# Calculated density of states near the Fermi level, degree of spin polarisation near the Fermi level and maximum atomic spin moment of crystals of two elements

Calculated with HSE06 in the unnamed code, the density of states near the Fermi level, degree of spin polarisation near the Fermi level and maximum atomic spin moment of 6 crystals of two elements are set out below. Each structure had first been relaxed with PBEsol. The mean atomic mass is not a calculated result but follows from the formula.

| crystal | structure | DOS within 0.2 eV of the Fermi level (states/eV per atom) | degree of spin polarisation (%) | mean atomic mass (u) | max. spin moment of an atom (μB) |
|---|---|---|---|---|---|
| FeCo | CsCl type | 0.160 | 46.7 | 57 | 3.3 |
| Fe3Co2 | I4/mmm | 0.182 | 17.2 | 57 | 3.2 |
| Mn3Al | P6_3/mmc | 0.321 | 46.1 | 48 | 3.3 |
| Mn3Ga | P6_3/mmc | 0.396 | 46.6 | 59 | 3.3 |
| CoW | CsCl type | 0.432 | 3.7 | 121 | 2.0 |
| CoAg | R-3m | 0.490 | 55.2 | 83 | 2.2 |

Where the density of states near the Fermi level is higher, the mean atomic mass is generally higher too. Mn3Al is an exception: its density of states near the Fermi level is higher than that of FeCo (0.321 states/eV per atom against 0.160 states/eV per atom), yet its mean atomic mass is lower (48 u against 57 u).